The table below lists the density of states near the Fermi level and Fermi velocity of 6 crystals of space group P6_3/mmc. All values were calculated with rev-vdW-DF2 in Quantum ESPRESSO. A different method, PBEsol, had been used to relax the crystal structures before these calculations were made.

| crystal | DOS within 0.2 eV of the Fermi level (states/eV per atom) | mean Fermi velocity (×10⁵ m/s) |
|---|---|---|
| Ag | 0.3 | 13.74 |
| Au | 0.3 | 13.25 |
| In | 0.4 | 13.04 |
| Al | 0.4 | 13.04 |
| Ge | 0.4 | 12.29 |
| Pd | 2.1 | 2.38 |

The lowest Fermi velocity in this set, 2.38 ×10⁵ m/s, belongs to Pd, and the highest Fermi velocity, 13.74 ×10⁵ m/s, belongs to Ag. It can be seen that density of states near the Fermi level and Fermi velocity mostly run in opposite directions: the crystals with a higher density of states near the Fermi level usually have a lower Fermi velocity.